# A table of crystals of space group R32: longitudinal speed of sound, lattice parameter a and elastic constant C44

For each of 12 crystals of space group R32, the table gives the longitudinal speed of sound, lattice parameter a and elastic constant C44, computed with MACE-MPA-0+D3(BJ) using the MACE 0.3.16 code.

```
crystal	longitudinal speed of sound (km/s)	a (Å)	C44 (GPa)
ScAl5N6	10.0	5.782	196.5
Al5GaN6	9.8	5.701	193.7
LuScO3	6.2	5.467	85.9
YAlO3	7.8	5.354	74.0
ScGaO3	7.6	5.161	73.3
YScO3	7.4	5.578	71.6
CdSnO3	5.5	5.599	48.6
YAlS3	6.3	6.446	37.7
AlGaS3	6.4	6.092	28.4
AlInS3	5.8	6.314	27.6
AlInSe3	4.2	6.673	16.6
SrTi2B2O7	5.8	4.991	8.4
```

A higher longitudinal speed of sound tends to go with a higher elastic constant C44 in this table. The trend is not without exceptions. The longitudinal speed of sound of YScO3 is higher than that of LuScO3, 7.4 km/s compared with 6.2 km/s, but the elastic constant C44 of YScO3 is lower: 71.6 GPa against 85.9 GPa. AlGaS3 and CdSnO3 break the pattern too: AlGaS3 has the higher longitudinal speed of sound (6.4 km/s against 5.5 km/s), yet its elastic constant C44, at 28.4 GPa, is lower than that of CdSnO3 (48.6 GPa). ScAl5N6 has the highest longitudinal speed of sound in the table, 10.0 km/s, and AlInSe3 the lowest longitudinal speed of sound, 4.2 km/s.